Listed here are 17 films with (11-20) faces with their band gap, ionisation energy and electron affinity. These are calculated values, obtained with PBE+D4 in VASP, not measurements. All structures were first relaxed with PBEsol. Only then were the listed properties calculated, with a different method.

| crystal | crystal structure | film | band gap (eV) | ionisation energy (eV) | electron affinity (eV) |
|---|---|---|---|---|---|
| KCaCO3F(11-20) | – | 8 Å, O at the surface | 3.92 | 5.7 | 1.83 |
| KNaI2(11-20) | R-3m | 4.7 Å | 3.65 | 5.6 | 1.98 |
| K3Ca3C3S2O7F3(11-20) | – | 8 Å, S at the surface | 3.39 | 5.5 | 2.14 |
| ZnS(11-20) | wurtzite | 3.8 Å | 3.19 | 6.3 | 3.08 |
| MgCdTe2(11-20) | P3m1 | 4.6 Å | 2.63 | 5.8 | 3.14 |
| MgCdSeS(11-20) | R3m | 8.3 Å | 2.25 | 6.2 | 3.90 |
| GaInAsP(11-20) | P3m1 | 4.1 Å | 1.74 | 5.5 | 3.75 |
| Cd2SeS(11-20) | R3m | 6.3 Å | 1.66 | 5.7 | 4.04 |
| Al2GaP2N(11-20) | P3m1 | 7.3 Å | 1.43 | 5.6 | 4.18 |
| GaAlAs2(11-20) | P3m1 | 10.0 Å | 1.30 | 5.3 | 3.96 |
| GaAs(11-20) | wurtzite | 10.0 Å | 1.22 | 5.1 | 3.85 |
| In2AsP(11-20) | R3m | 10.6 Å | 0.91 | 5.0 | 4.07 |
| GaIn2SbAs2(11-20) | P3m1 | 8.6 Å | 0.88 | 4.8 | 3.91 |
| SrAl2Si2(11-20) | P-3m1 | 4.2 Å | 0.70 | 4.1 | 3.37 |
| BaSrNF(11-20) | R3m | 7.7 Å | 0.66 | 2.1 | 1.48 |
| InN(11-20) | wurtzite | 7.1 Å | 0.55 | 5.3 | 4.79 |
| AlBBiAs(11-20) | R3m | 7.9 Å | 0.45 | 4.6 | 4.17 |

Among these crystals the band gap is largest for KCaCO3F(11-20) and smallest for AlBBiAs(11-20), with values of 3.92 eV and 0.45 eV. As a rule, crystals with a higher ionisation energy also have a larger band gap, though the tendency is not strict. MgCdSeS(11-20) and KNaI2(11-20) show an exception. The ionisation energy is higher for MgCdSeS(11-20) (6.2 eV, against 5.6 eV for KNaI2(11-20)), yet the band gap of MgCdSeS(11-20) is smaller: 2.25 eV against 3.65 eV. Cd2SeS(11-20) and K3Ca3C3S2O7F3(11-20) likewise go against the tendency. Of the two, Cd2SeS(11-20) has the higher ionisation energy (5.7 eV, compared with 5.5 eV for K3Ca3C3S2O7F3(11-20)), and still its band gap of 1.66 eV is smaller than the 3.39 eV of K3Ca3C3S2O7F3(11-20). Of the crystals listed, 3 contain potassium. Their mean band gap is 3.65 eV, while that of the others is 1.40 eV. Although the ionisation energy of K3Ca3C3S2O7F3(11-20) (5.5 eV) is close to that of Al2GaP2N(11-20) (5.6 eV), their band gaps are well apart, at 3.39 eV and 1.43 eV.